**Results for crystals of three elements: longitudinal speed of sound and transverse speed of sound**

For 11 crystals of three elements, the longitudinal speed of sound and transverse speed of sound were calculated with GPAW at the PBEsol level. The results are given in the table.

| crystal | structure | longitudinal speed of sound (km/s) | transverse speed of sound (km/s) |
|---|---|---|---|
| MgNiF4 | Cmmm | 6.535 | 3.270 |
| TaSbO5 | Pmc2_1 | 6.197 | 3.223 |
| Ti2CuRu | P4/mmm | 5.949 | 2.950 |
| TaAsP | C2/m | 5.639 | 3.364 |
| AlIn3P4 | P-43m | 5.277 | 2.864 |
| HfWC | P3m1 | 5.202 | 2.781 |
| NaPbO2 | P4/mmm | 4.720 | 2.654 |
| Ca2TeSe | P4/mmm | 4.483 | 2.635 |
| CaMoS4 | I4_1/a | 4.335 | 1.991 |
| Ag2PbS2 | P-3m1 | 3.627 | 1.692 |
| KSnAs | P6_3mc | 3.519 | 2.051 |

The longitudinal speed of sound and the transverse speed of sound are found to rise together in most cases. A departure from this tendency is seen for TaSbO5 and TaAsP. Although the longitudinal speed of sound of TaSbO5 (6.197 km/s) is higher than that of TaAsP (5.639 km/s), its transverse speed of sound is lower, at 3.223 km/s against 3.364 km/s. Of all entries, MgNiF4 has the highest longitudinal speed of sound and KSnAs the lowest, with 6.535 km/s and 3.519 km/s respectively.